The shear modulus and density of 10 crystals that contain fluorine are listed in the table below. All values were calculated with PBEsol in VASP.

| crystal | structure | shear modulus (GPa) | density (g/cm³) |
|---|---|---|---|
| Rb2MgZnF6 | P4/mmm | 42 | 4.6 |
| YScF6 | Fm-3m | 35 | 2.8 |
| FeNiF4 | Cmmm | 33 | 4.6 |
| Ca3AsF3 | Pm-3m | 33 | 2.8 |
| BaCaF4 | R-3m | 25 | 4.3 |
| Li3AgF4 | Pm-3m | 21 | 3.8 |
| K2NiF6 | Fm-3m | 12 | 3.2 |
| Cs2YAgF6 | Fm-3m | 12 | 5.0 |
| Na4I3F | Pm-3m | 10 | 3.5 |
| Rb4IF3 | Pm-3m | 9 | 3.4 |

A clear correlation between density and shear modulus is not found in the present data.